### Results for crystals that contain selenium: maximum atomic spin moments

Here are 21 crystals that contain selenium with their maximum atomic spin moments, calculated with LDA using SIESTA 5.4.2. Relaxation of the structures was done earlier, with PBE+D3(BJ). The mean atomic mass in the table is not a calculated result. It follows directly from the formula.

```
crystal     structure  mean atomic mass (u)  max. spin moment of an atom (μB)
V2Pt2Se7S        P3m1                  89.7                             1.471
VPtSe4          P-3m1                  93.7                             1.469
VPtSe3S          P3m1                  85.8                             1.279
Hf3V2Se10       P-3m1                  95.1                             1.239
VPTe2Se2         P2/m                  82.5                             0.953
VAsSe4          P-6m2                  73.6                             0.823
V3ReSe4S4       P-6m2                  65.3                             0.819
V4Te2Se3S3         Pm                  66.0                             0.774
TaVSe2S2         P3m1                  75.7                             0.737
VMoTe2SeS        P3m1                  85.5                             0.710
MgTiP2Se6          C2                  60.8                             0.652
VSeS            P-6m2                  54.0                             0.513
VWMo2Se8        P-6m2                  88.2                             0.503
V2TeSeS2         P3m1                  62.1                             0.396
VInSe4           P2/m                  80.3                             0.356
ReMo3SeS7        P3m1                  64.8                             0.151
NbMoTeSe3        P3m1                  92.2                             0.001
VAlSe2S2           Pm                  50.0                             0.001
ReTeSe           P3m1                 130.9                             0.001
TaReSe2S2        P3m1                  98.2                             0.001
VSe2        CdI2 type                  69.6                             0.001
```

Between the mean atomic mass and the maximum atomic spin moment there is no clear connection in these results.